Below are 6 crystals that contain gallium with their shear modulus, longitudinal speed of sound and Poisson's ratio, as calculated in the unnamed code with HISS+SOC.

| crystal | structure | shear modulus (GPa) | longitudinal speed of sound (km/s) | Poisson's ratio |
|---|---|---|---|---|
| Ga4GeSb2Te | I-42m | 37.99 | 4.4 | 0.230 |
| Al2Ga2GeSb2Te | C2 | 36.13 | 4.7 | 0.243 |
| LiGaSeS | I2_12_12_1 | 23.63 | 4.6 | 0.283 |
| Li2Ga2SeS3 | C2 | 24.73 | 5.0 | 0.284 |
| Li2Ga2Se3S | C2 | 22.23 | 4.3 | 0.285 |
| LiGaSe2 | I-42d | 21.01 | 4.1 | 0.287 |

There is a rough trend that the Poisson's ratio is lower where the shear modulus is higher. Li2Ga2SeS3 and LiGaSeS do not follow this. The shear modulus of Li2Ga2SeS3 is higher (24.73 GPa versus 23.63 GPa), but its Poisson's ratio of 0.284 is higher than the 0.283 of LiGaSeS.

The highest shear modulus in the table belongs to Ga4GeSb2Te (37.99 GPa), the lowest shear modulus to LiGaSe2 (21.01 GPa). The mean shear modulus is 23.53 GPa for the 3 crystals that contain sulfur and 31.71 GPa for all other crystals in the table.